# Computed volume per atom, maximum zone-centre phonon frequency without LO shift and density of crystals of space group C2/m that contain nitrogen

All values in this table were calculated with PBEsol, using the unnamed code. It covers the volume per atom, maximum zone-centre phonon frequency without LO shift and density of 11 crystals of space group C2/m that contain nitrogen.

| crystal | volume per atom (Å³) | max. phonon at Γ, no LO shift (cm⁻¹) | density (g/cm³) |
|---|---|---|---|
| ThCN | 16.470 | 1840.25 | 8.67 |
| Sc3Al2BN6 | 10.410 | 1300.91 | 3.77 |
| GaAlN2 | 8.854 | 720.15 | 5.85 |
| Sc6AlN7 | 10.771 | 666.93 | 4.35 |
| ZrMo3N4 | 10.442 | 649.74 | 8.65 |
| WMo5N6 | 9.807 | 633.18 | 10.55 |
| Sc4GaN5 | 10.835 | 619.00 | 4.90 |
| TiNb2N3 | 10.106 | 616.60 | 7.55 |
| YScN2 | 12.770 | 609.78 | 5.26 |
| HfMo2N3 | 10.384 | 605.12 | 10.99 |
| Y6AlGaN8 | 12.933 | 593.11 | 5.96 |

The density did not follow the maximum zone-centre phonon frequency without LO shift in any evident way. A pair with almost equal maximum zone-centre phonon frequency without LO shift but distinct density was TiNb2N3 and HfMo2N3: 616.60 cm⁻¹ and 605.12 cm⁻¹, against 7.55 g/cm³ and 10.99 g/cm³.